In the table below are the change in volume per atom, maximum gap near the Fermi level and distance to the site's neighbours of 10 point defects in crystals that contain boron. These values were not taken from elsewhere but calculated by us with LDA in CP2K.

| crystal | crystal structure | defect | change in volume (%) | max. gap near the Fermi level (eV) | mean distance to neighbours (Å) |
|---|---|---|---|---|---|
| Ga3B4P7 | I-4m2 | 25% Sn | 12.507 | 0.21 | 2.482 |
| AlBN2 | C222 | 12.5% Si, +3% biaxial strain in the (110) plane | 1.836 | 2.46 | 1.762 |
| AlBPN | P-6m2 | 8.33% Ti, +1.5% biaxial strain in the (0001) plane | -2.467 | 0.58 | 1.892 |
| B6P5N | Cm | 20% S | 0.008 | 0.55 | 1.984 |
| Al3BAs2P2 | P3m1 | Zn-doped, cell of 32 atoms | 2.426 | 0.41 | 2.277 |
| B6AsP5 | Cm | 20% Si | 1.367 | 0.50 | 2.020 |
| Al2GaBP4 | Pmm2 | Si-doped, cell of 32 atoms | 2.302 | 0.64 | 2.319 |
| BSb | zinc blende | Ga-doped, cell of 54 atoms | 1.950 | 0.68 | 2.457 |
| Al2BAsP2 | I-4m2 | Zn-doped, cell of 30 atoms | 2.740 | 1.15 | 2.417 |
| Al2B3N5 | Cm | 20% C | 1.577 | 1.22 | 1.550 |

The largest distance to the site's neighbours in the table belongs to Ga3B4P7 with 25% Sn (2.482 Å), and the smallest to Al2B3N5 with 20% C (1.550 Å). Looking across the table, the distance to the site's neighbours and the change in volume per atom mostly move together, so that a larger distance to the site's neighbours usually comes with a larger change in volume per atom. This tendency does not hold everywhere. AlBPN with 8.33% Ti has a larger distance to the site's neighbours than Al2B3N5 with 20% C (1.892 Å against 1.550 Å), yet its change in volume per atom of -2.467 % is smaller than the 1.577 % of Al2B3N5 with 20% C.